Computed band gaps of crystals of three elements

Here you will find calculated values of the band gaps for 10 crystals of three elements. The calculations were done with PBE+D3(BJ) in VASP 6.6.1. Structural relaxation was done beforehand with PBEsol, and the values here were calculated on those structures. Please keep in mind that the mean atomic mass follows from the formula alone and did not come out of the calculations.

```
crystal,structure,band gap (eV),mean atomic mass (u)
Si3GeO8,C2,4.62,23.7
AlB2N3,Cmc2_1,4.15,15.1
Ca5CdO6,Cm,2.44,34.1
Mg2Zn3S5,R3m,2.43,40.5
Cd2As2O7,C2/m,1.84,44.2
Mg2Zn3Te5,R3m,1.45,88.3
CaLi4N2,I4_1/amd,1.41,13.7
AgAuO,Cmme,0.46,106.9
Sn2Se6C,C222,0.00,80.4
GaIn2Sb3,Imm2,0.00,110.8
```

The mean atomic mass and the band gap tend to run in opposite directions here: a higher mean atomic mass usually comes with a smaller band gap. Not every pair follows the trend. Ca5CdO6, whose mean atomic mass is higher than that of CaLi4N2 (34.1 u versus 13.7 u), has a band gap of 2.44 eV, which is larger than the 1.41 eV found for CaLi4N2.